**Computed band gaps of crystals that contain nitrogen**

The table covers 7 crystals that contain nitrogen. Their band gaps were not measured but calculated, using PBE as implemented in FLEUR MaX-R8.1. The mean atomic mass was worked out from the formula and was not part of the computed results.

```
crystal	structure	band gap (eV)	mean atomic mass (u)
LuN	P6_3/mmc	0.407	94.5
In3As2N	Immm	0.000	84.7
Mn3SnN	R-3m	0.000	59.5
YGaN2	P3m1	0.865	46.7
SiGe5N8	F-43m	1.916	35.9
Sc3Ga2N5	Immm	1.062	34.4
Al3BN4	P3m1	4.197	18.5
```

In most pairs of crystals, the one with the higher mean atomic mass had the smaller band gap. Not every pair followed it. LuN had a higher mean atomic mass than Mn3SnN (94.5 u against 59.5 u), but a band gap of 0.407 eV, which was larger than the 0.000 eV of Mn3SnN. Measured band gaps are usually larger than those calculated with PBE.